Table of densities of states near the Fermi level for crystals that contain cobalt

The densities of states near the Fermi level in this table belong to 12 crystals that contain cobalt and result from calculations with PBEsol in Quantum ESPRESSO 7.5. A separate LDA relaxation fixed the crystal structures before this step. The column with the mean atomic mass follows from the formula and does not depend on the calculations. Calculations like these leave open whether every crystal in the list can be made, and some of them exist only on paper.

| crystal | DOS within 0.2 eV of the Fermi level (states/eV per atom) | mean atomic mass (u) |
|---|---|---|
| MnCo2 (CdI2 type) | 1.478 | 57.6 |
| TaCo3CuW (R3m) | 1.285 | 100.9 |
| TiFeCoRe (P4mm) | 1.256 | 87.2 |
| Fe2CoNi (P4/mmm) | 1.173 | 57.3 |
| Co2NiSn2 (P3m1) | 0.934 | 82.8 |
| Mg2Co3Ni3C2 (P4mm) | 0.604 | 42.6 |
| Mg2Co3Ni3C2 (P-4m2) | 0.551 | 42.6 |
| CoNiSi2 (Pmn2_1) | 0.319 | 43.4 |
| TiIn2CoO6 (P-6m2) | 0.309 | 43.2 |
| Co2NiGe6 (P-3m1) | 0.289 | 68.0 |
| CdCoSb2S2 (Pm) | 0.240 | 79.8 |
| CoPtSiGe (Pmn2_1) | 0.195 | 88.7 |

The density of states near the Fermi level ranges from 0.195 states/eV per atom for CoPtSiGe up to 1.478 states/eV per atom for MnCo2. The mean atomic mass and the density of states near the Fermi level show no clear relation in this table.